### Band gap and effective electron mass for a set of crystals that contain phosphorus

This table contains 14 crystals that contain phosphorus together with their band gap and effective electron mass, each calculated with LDA as implemented in GPAW. Atomic positions and cell parameters were taken from earlier relaxations with PBEsol.

\begin{tabular}{lrr}
\hline
crystal & band gap (eV) & electron mass (mₑ) \\
\hline
P2S5 (Fdd2) & 1.4 & 0.63 \\
KPTeH2O3 (Cm) & 2.8 & 0.55 \\
VIn2PO8 (Amm2) & 2.7 & 0.53 \\
LiBeP (P4/nmm) & 1.4 & 0.33 \\
Al3AsP2 (P3m1) & 1.2 & 0.32 \\
Al8As5P3 (Pm) & 1.2 & 0.31 \\
SnPI (Cm) & 0.4 & 0.24 \\
Na4HgP2 (R-3m) & 0.8 & 0.21 \\
Al4Sb2AsP (I-42m) & 0.6 & 0.15 \\
AlGaInP3 (Imm2) & 1.4 & 0.15 \\
Ga2AsP (Cmm2) & 1.0 & 0.06 \\
Ga5As3P2 (Imm2) & 0.8 & 0.05 \\
AlIn4As2P3 (Cm) & 0.5 & 0.04 \\
Ga4As3P (Pc) & 0.6 & 0.04 \\
\hline
\end{tabular}

In general, the band gap is larger where the effective electron mass is larger. SnPI and Ga5As3P2 do not follow this trend. SnPI has the larger effective electron mass (0.24 mₑ against 0.05 mₑ), but its band gap is smaller (0.4 eV against 0.8 eV). A further exception is Al3AsP2: its effective electron mass of 0.32 mₑ is larger than that of AlGaInP3 (0.15 mₑ), yet its band gap of 1.2 eV is smaller than that of AlGaInP3 (1.4 eV). A mean effective electron mass of 0.07 mₑ is found for the 4 crystals that contain gallium, and one of 0.33 mₑ for the rest.

As is usual for LDA, the calculated band gaps are expected to be smaller than measured gaps.